# On the minimum optical phonon frequency, Debye temperature and maximum zone-centre phonon frequency without LO shift of crystals of three elements

Each of the 6 crystals of three elements in the table has been treated with optPBE-vdW in VASP, and the minimum optical phonon frequency, Debye temperature and maximum zone-centre phonon frequency without LO shift given there are the results of these calculations.

| crystal | min. optical phonon at Γ (cm⁻¹) | elastic Debye temperature (K) | max. phonon at Γ, no LO shift (cm⁻¹) |
|---|---|---|---|
| NbAlO4 (P2_12_12) | 124 | 689 | 803.02 |
| Mg2TaN3 (C2/m) | 29 | 659 | 698.94 |
| BaSiO3 (cubic perovskite) | −152 | 650 | 494.16 |
| ZnBeTe2 (P3m1) | 51 | 256 | 438.16 |
| NaAlTe2 (I-42d) | 38 | 147 | 315.60 |
| AlAuTe2 (I-42d) | 10 | 175 | 294.25 |

Of the crystals listed, NbAlO4 has the highest Debye temperature, at 689 K, and NaAlTe2 the lowest, at 147 K. Crystals with a higher Debye temperature tend to have a higher maximum zone-centre phonon frequency without LO shift as well. Counter to this trend, the Debye temperature of AlAuTe2 (175 K) is higher than that of NaAlTe2 (147 K), and yet the maximum zone-centre phonon frequency without LO shift of AlAuTe2 (294.25 cm⁻¹) is lower than that of NaAlTe2 (315.60 cm⁻¹).

By convention, the table lists imaginary phonon frequencies as negative numbers. A structure that shows one is therefore not stable in the form in which it was computed.